Screening results: net spin moment per atom and density for crystals that contain hafnium

This table brings together the net spin moment per atom and density of 9 crystals that contain hafnium. The numbers come from calculations with PBEsol in VASP 6.6.1.

\begin{tabular}{lrr}
\hline
crystal & net moment per atom (μB) & density (g/cm³) \\
\hline
HfTi2NbO8 (C222) & 0.036 & 5.53 \\
Hf2MnCo (Heusler) & 0.043 & 13.08 \\
Ba2HfVO6 (P4/mmm) & 0.100 & 7.61 \\
BaHfTi2O6 (R32) & 0.140 & 7.04 \\
ZrHf2V2S10 (R3m) & 0.221 & 5.38 \\
HfFeIr6 (Fm-3m) & 0.314 & 20.12 \\
HfTiMo2O8 (Immm) & 0.329 & 6.68 \\
ErZrHf2 (Pmm2) & 0.636 & 11.10 \\
SrHfFe4Ge4 (C2/m) & 0.669 & 8.18 \\
\hline
\end{tabular}

Among these crystals, HfFeIr6 has the highest density, at 20.12 g/cm³, while ZrHf2V2S10 has the lowest density, at 5.38 g/cm³. Across this set, knowing the density of a crystal says little about its net spin moment per atom. The mean density is 6.71 g/cm³ among the 4 crystals that contain oxygen and 11.57 g/cm³ among the rest.